Computed maximum atomic spin moment and density of states near the Fermi level for point defects in crystals that contain niobium

What we had here were 6 point defects in crystals that contain niobium, and for each of them we calculated the maximum atomic spin moment and density of states near the Fermi level with PBE, using VASP.

| crystal | crystal structure | defect | max. spin moment of an atom (μB) | DOS within 0.4 eV of the Fermi level (states/eV per atom) |
|---|---|---|---|---|
| TiNbCo4 | F-43m | Nb-on-Ti antisite, cell of 24 atoms | 0.4 | 1.52 |
| Nb | bcc | 12.5% V | 0.3 | 1.43 |
| Ba2NbFeO6 | Amm2 | O vacancy (next to 1 Nb), cell of 29 atoms | 3.6 | 0.22 |
| NbCrP | Pnma | Mn-doped, cell of 24 atoms | 1.9 | 0.74 |
| NbCrW2P2 | P4mm | Mn-doped, cell of 24 atoms | 1.2 | 0.59 |
| Nb3B4 | Immm | 16.7% Cr, −2% biaxial strain in the (001) plane | 1.1 | 0.36 |

Crystals whose density of states near the Fermi level was higher usually had a maximum atomic spin moment that was smaller, with some exceptions. An exception we marked was Mn-doped NbCrP. Its density of states near the Fermi level of 0.74 states/eV per atom was higher than the 0.36 states/eV per atom of Nb3B4 with 16.7% Cr, but its maximum atomic spin moment of 1.9 μB came out larger than the 1.1 μB of Nb3B4 with 16.7% Cr. Of all the crystals, the Nb-on-Ti antisite in TiNbCo4 had the highest density of states near the Fermi level, 1.52 states/eV per atom, and the O vacancy in Ba2NbFeO6 had the lowest density of states near the Fermi level, 0.22 states/eV per atom.